Given below are elastic constant C33 and mean nearest-neighbour distance of 9 crystals that contain gold, as calculated with MACE-MPA-0 using MACE. These calculations do not establish that every crystal listed can be made. Some of them exist only on paper.

\begin{tabular}{lrr}
\hline
crystal & C33 (GPa) & mean nearest-neighbour distance (Å) \\
\hline
InCuAu (P3m1) & 52.61 & 2.692 \\
Au2PtIr (P-6m2) & 249.97 & 2.798 \\
In4Ni7Au (P-6m2) & 237.79 & 2.565 \\
GaIn3Au3Sb (R3m) & 44.68 & 2.843 \\
InAgAuPd3 (P3m1) & 223.34 & 2.791 \\
NiAuBi2 (P-3m1) & 115.39 & 2.761 \\
Ti4Au3Ir (P4/mmm) & 159.38 & 2.755 \\
InAuSe2 (P3m1) & 27.60 & 2.612 \\
AgAuPd2Sn (P3m1) & 155.56 & 2.725 \\
\hline
\end{tabular}

The elastic constant C33 and the mean nearest-neighbour distance appear unrelated here. Of all entries, GaIn3Au3Sb has the largest mean nearest-neighbour distance (2.843 Å) and In4Ni7Au the smallest (2.565 Å).